# Maximum atomic spin moment, mean nearest-neighbour distance and formation energy of crystals that contain manganese

For 16 crystals that contain manganese, the maximum atomic spin moment, mean nearest-neighbour distance and formation energy were calculated with PBEsol, using GPAW. The results are gathered in the table below.

| crystal | structure | max. spin moment of an atom (μB) | mean nearest-neighbour distance (Å) | formation energy (eV/atom) |
|---|---|---|---|---|
| Mn3Zn2Ag | Cmmm | 3.202 | 2.6454 | 0.2461 |
| MnAg2Sn | Heusler | 3.763 | 2.8406 | 0.1905 |
| MnInFeCo | F-43m | 2.484 | 2.5645 | 0.1899 |
| MnPd | R-3m | 3.546 | 2.6616 | 0.0991 |
| Mn3ZnTe4 | P-43m | 4.155 | 2.6635 | 0.0319 |
| MnFe4Co3 | P4/mmm | 2.718 | 2.4238 | 0.0160 |
| MnFeCoSn | F-43m | 2.731 | 2.5494 | -0.0069 |
| Mn2ZnTe3 | P-3m1 | 3.660 | 2.7819 | -0.0125 |
| Mn3Ga | I4/mmm | 2.490 | 2.5471 | -0.0788 |
| MnCdTe2 | Cm | 4.007 | 2.6972 | -0.1378 |
| TiMnCo2 | Heusler | 2.891 | 2.4946 | -0.2635 |
| MnPb4Te3S2 | C2/m | 4.076 | 2.7887 | -0.2977 |
| MnGaNiPt | F-43m | 3.419 | 2.5818 | -0.3483 |
| MnCoB2 | Pmn2_1 | 1.613 | 1.9620 | -0.4619 |
| MnAlPt2 | Heusler | 3.594 | 2.6549 | -0.6114 |
| Sc2MnS3 | Immm | 3.792 | 2.5358 | -1.4935 |

There is a tendency in the table for the maximum atomic spin moment to be larger where the mean nearest-neighbour distance is larger. We should not read too much into this tendency. For Mn3Zn2Ag the mean nearest-neighbour distance is 2.6454 Å and for Sc2MnS3 it is 2.5358 Å, so Mn3Zn2Ag has the larger mean nearest-neighbour distance. Its maximum atomic spin moment, however, is smaller, at 3.202 μB against 3.792 μB. The mean nearest-neighbour distance is almost the same for MnInFeCo and Sc2MnS3, at 2.5645 Å and 2.5358 Å. Their maximum atomic spin moments, 2.484 μB and 3.792 μB, differ clearly. Whether all of these crystals can be made is a question that calculations of this kind leave open, and some of them exist only on paper.